Crystals that contain palladium, calculated net spin moments per atom

For 9 crystals that contain palladium, the net spin moments per atom were computed at the PBE level in VASP and are listed here. The column for mean atomic mass came from the formula alone, not from the calculations.

| crystal | structure | net moment per atom (μB) | mean atomic mass (u) |
|---|---|---|---|
| Ni2Pd3Sb2 | Ibam | 0.00 | 97.17 |
| GdPd2P2 | I4/mmm | 1.39 | 86.41 |
| Fe5CoPd3Rh | P4mm | 1.79 | 76.03 |
| VCo2Pd | R-3m | 0.22 | 68.81 |
| Co2Ni4Pd | R-3m | 0.90 | 65.58 |
| CoNiPd2 | P-6m2 | 0.82 | 82.62 |
| PrPd2Sb2 | I4/mmm | 0.47 | 119.45 |
| Co3PdSiGe | Pm | 0.31 | 63.99 |
| CeGa6Pd | P4/mmm | 0.08 | 83.11 |

Sorting the crystals by mean atomic mass did not bring the net spin moment per atom into any clear order. At the top of the range for net spin moment per atom was Fe5CoPd3Rh with 1.79 μB. At the bottom was Ni2Pd3Sb2 with 0.00 μB.